The table below lists the Young's modulus, Debye temperature and Poisson's ratio of 17 crystals that contain aluminium, all calculated with PBEsol in the unnamed plane-wave code.

```
crystal                Young's modulus (GPa)  elastic Debye temperature (K)  Poisson's ratio
AlCuAg (half-Heusler)                  26.52                          156.0           0.4562
AlAgHg2Te4 (I-42m)                     42.05                          159.9           0.3466
Ta3AlC (Pm-3m)                         49.85                          159.1           0.4623
Zn2AlCuTe4 (I-42m)                     64.78                          233.8           0.2995
Al5Sb2As3 (Imm2)                       87.82                          333.4           0.2689
Al3SbAsP (Cm)                          94.48                          370.8           0.2724
Al6SbAs4P (Cm)                         94.55                          370.0           0.2767
Al5AsP4 (Imm2)                        113.31                          492.8           0.2747
Al2PN (Pmn2_1)                        134.66                          581.9           0.3116
TiAl2Pt (P3m1)                        140.73                          345.9           0.3244
Al3Fe2Ni3 (Amm2)                      159.76                          442.2           0.3495
Al3GaIn2N6 (P1)                       235.47                          601.4           0.2773
ZrHf2AlN (Cmc2_1)                     247.21                          413.7           0.2347
TaAlCu (Imma)                         285.96                          449.7           0.2406
Ta2Al3Pt (R-3m)                       302.86                          433.1           0.2367
Al4NiIr2Ru (Pmmm)                     309.98                          482.5           0.2659
AlN (rock salt)                       530.90                         1205.6           0.1638
```

For the Poisson's ratio, the extremes are Ta3AlC (0.4623) and AlN (0.1638), the former being the highest and the latter the lowest. The Poisson's ratio and the Young's modulus tend to move in opposite directions: a higher Poisson's ratio mostly goes with a lower Young's modulus. The trend does not hold for Al3Fe2Ni3 and Al5Sb2As3. Although the Poisson's ratio of Al3Fe2Ni3 is higher (0.3495 against 0.2689), its Young's modulus of 159.76 GPa is higher than the 87.82 GPa of Al5Sb2As3. Another counter-example is given by TiAl2Pt and Al3SbAsP. Although TiAl2Pt has a higher Poisson's ratio (0.3244, against 0.2724 for Al3SbAsP), its Young's modulus of 140.73 GPa is higher than the 94.48 GPa found for Al3SbAsP.